Values of gap between filled and empty levels and defect formation energy are given for 8 point defects in crystals that contain aluminium. They were obtained from PBEsol calculations run in GPAW 26.7.0.

| crystal | crystal structure | defect | gap between filled and empty levels (eV) | defect formation energy (eV) |
|---|---|---|---|---|
| ScAlInN3 | P3m1 | Al-on-In antisite, cell of 24 atoms | 1.54 | -2.5 |
| Al2Ga3In2As7 | Cm | In-on-Al antisite (site 2 of 2), cell of 28 atoms | 0.40 | 0.5 |
| AlBN2 | P3m1 | H interstitial, −1% biaxial strain in the (0001) plane, cell of 37 atoms | 0.35 | 1.9 |
| AlInO2 | P6_3/mmc | In vacancy, cell of 31 atoms | 0.00 | 2.6 |
| GaAlAs2 | R3m | As vacancy (next to 4 Ga), cell of 31 atoms | 0.00 | 3.0 |
| AlCuO2 | R-3m | Cu-on-Al antisite, +0.8% biaxial strain in the (0001) plane, cell of 28 atoms | 0.17 | 6.4 |
| MgAlInO4 | R3m | Mg vacancy, cell of 27 atoms | 0.00 | 9.1 |
| InAlN2 | Cm | Al vacancy (site 2 of 3), cell of 35 atoms | 0.03 | 9.4 |

- Crystals with a higher defect formation energy tend to have a smaller gap between filled and empty levels.
- The trend does not hold for the Cu-on-Al antisite in AlCuO2 relative to the In vacancy in AlInO2: defect formation energy 6.4 eV against 2.6 eV, gap between filled and empty levels 0.17 eV against 0.00 eV. The crystal with the higher defect formation energy thus has the larger gap between filled and empty levels.
- Within the table, the 3 crystals that contain nitrogen show a mean gap between filled and empty levels of 0.64 eV, compared with 0.11 eV for those that do not.

Energies are for neutral defects. Atoms removed or added are exchanged with the pure elements.